## A comparison of formation energy, minimum optical phonon frequency and density across crystals of two elements

The table below lists the formation energy, minimum optical phonon frequency and density of 7 crystals of two elements, as calculated with PET-MAD-S 1.6 in UPET 0.3.1.

```
crystal  structure  formation energy (eV/atom)  min. optical phonon at Γ (cm⁻¹)  density (g/cm³)
Ir2N      P6_3/mmc                       1.013                              −53            18.79
AgW3          P2/m                       0.500                               74            16.88
PtRu7         Fmm2                       0.009                               95            13.66
TaNb5         P2/m                      −0.003                               64             9.80
TiPd          Pmma                      −0.562                               86             8.29
Ga4Ag3        Amm2                       0.078                              −33             8.15
PdTe2    CdI2 type                      −0.350                               80             7.91
```

In general, the density increases with the formation energy, although the correspondence is not strict. Ga4Ag3 departs from this trend. Its formation energy is higher than that of TaNb5 (0.078 eV/atom against −0.003 eV/atom), yet its density is lower (8.15 g/cm³ against 9.80 g/cm³). The formation energy ranges from −0.562 eV/atom for TiPd to 1.013 eV/atom for Ir2N. A negative phonon frequency in the table stands for an imaginary one. It follows that the corresponding structure is not stable in this form.